Scope: 10 crystals of space group R-3 that contain oxygen. Quantities: mean nearest-neighbour distance and density. All were calculated with CHGNet 0.3.0 in the chgnet package.

```
crystal    mean nearest-neighbour distance (Å)  density (g/cm³)
Ba2LaIrO6                               2.2064            7.204
MnSnO3                                  2.0890            5.843
La2AlFeO6                               2.0367            6.416
La2CdNiO6                               2.0337            7.006
CrIn6O12                                2.0326            6.568
Y2ZnNiO6                                1.9733            5.957
Mn3SeO6                                 1.9413            4.774
Ga2O3                                   1.9397            5.872
Li2TaVO6                                1.9397            5.488
CaSnB2O6                                1.5587            4.025
```

- In most cases, a higher density goes with a larger mean nearest-neighbour distance.
- Compare CrIn6O12 and MnSnO3. Density: 6.568 g/cm³ and 5.843 g/cm³. Mean nearest-neighbour distance: 2.0326 Å and 2.0890 Å. So CrIn6O12 has the higher density but the smaller mean nearest-neighbour distance.
- The density of Ba2LaIrO6 is the highest in the set (7.204 g/cm³). The density of CaSnB2O6 is the lowest (4.025 g/cm³).